Crystals with the rock-salt structure compared by density and lattice parameter a

The values in the following table, the density and lattice parameter a of 10 crystals with the rock-salt structure, were obtained from HSE06 calculations in the unnamed plane-wave code. Only the mean atomic mass is not a calculated result. It is obtained from the formula.

```
crystal,mean atomic mass (u),density (g/cm³),a (Å)
AuSn,157.84,11.3,4.030
HgS,116.33,9.2,5.508
GaBi,139.35,8.9,5.926
PbTe,167.40,8.0,6.517
PbS,119.63,7.5,5.968
ZnO,40.69,6.9,4.274
GaAs,72.32,6.3,5.330
ScN,29.48,4.3,4.489
MgO,20.15,3.6,4.201
MgS,28.18,2.7,5.194
```

Crystals with a higher mean atomic mass tend to have a higher density as well. Not every pair fits, however. Compared with HgS, PbTe has the higher mean atomic mass, 167.40 u against 116.33 u, and still its density of 8.0 g/cm³ is lower than the 9.2 g/cm³ of HgS.

The lower density of PbTe compared with HgS comes entirely from the space its atoms occupy. Its atoms are heavier on average, but its volume per atom of 34.606 Å³, against 20.889 Å³ for HgS, more than offsets this, as density is mass per atom divided by volume per atom. Of the crystals in the table, AuSn has the highest density, at 11.3 g/cm³, while MgS has the lowest, at 2.7 g/cm³.